Crystals that contain selenium: effective electron mass and mean nearest-neighbour distance

The table below lists the effective electron mass and mean nearest-neighbour distance of 18 crystals that contain selenium, all calculated with PBEsol in VASP 6.6.1.

<table>
<tr><th>crystal</th><th>structure</th><th>electron mass (mₑ)</th><th>mean nearest-neighbour distance (Å)</th></tr>
<tr><td>SeO3</td><td>R-3c</td><td>0.4</td><td>1.83</td></tr>
<tr><td>Cu8SeSO2</td><td>F-43m</td><td>0.5</td><td>1.89</td></tr>
<tr><td>KLiH2Se2</td><td>P-4m2</td><td>0.4</td><td>2.01</td></tr>
<tr><td>Zn8Cd2TeSeS8</td><td>Pm</td><td>0.1</td><td>2.36</td></tr>
<tr><td>Zn3CdSeS3</td><td>Cm</td><td>0.1</td><td>2.36</td></tr>
<tr><td>Zn5Se4S</td><td>I-4m2</td><td>0.1</td><td>2.41</td></tr>
<tr><td>Ga4Te2Se3S</td><td>Cm</td><td>0.3</td><td>2.41</td></tr>
<tr><td>Zn2Cd3TeSeS3</td><td>P1</td><td>0.1</td><td>2.45</td></tr>
<tr><td>In2CdSeS3</td><td>P1</td><td>0.2</td><td>2.50</td></tr>
<tr><td>Na4TiZn2SnSe6S2</td><td>Cm</td><td>0.2</td><td>2.51</td></tr>
<tr><td>MgAlSe2I</td><td>P2/m</td><td>0.2</td><td>2.59</td></tr>
<tr><td>Mg4Te2SeS</td><td>P3m1</td><td>0.2</td><td>2.60</td></tr>
<tr><td>In4TeSeS2</td><td>Pm</td><td>0.3</td><td>2.60</td></tr>
<tr><td>Sn3TeSe3S2</td><td>R3</td><td>0.3</td><td>2.66</td></tr>
<tr><td>Cs2Y2Hg2SeS5</td><td>Amm2</td><td>0.3</td><td>2.72</td></tr>
<tr><td>Mg8Te7Se</td><td>Pmm2</td><td>0.2</td><td>2.73</td></tr>
<tr><td>BaZnTeSe</td><td>R3m</td><td>0.1</td><td>2.93</td></tr>
<tr><td>CsKSe</td><td>half-Heusler</td><td>0.3</td><td>3.47</td></tr>
</table>

Of all the crystals in the table, CsKSe has the largest mean nearest-neighbour distance at 3.47 Å, while SeO3 has the smallest at 1.83 Å. We could not find any clear connection between the mean nearest-neighbour distance and the effective electron mass in these crystals. Although the mean nearest-neighbour distance of Ga4Te2Se3S (2.41 Å) is almost equal to that of Zn2Cd3TeSeS3 (2.45 Å), the two crystals differ markedly in effective electron mass: 0.3 mₑ against 0.1 mₑ.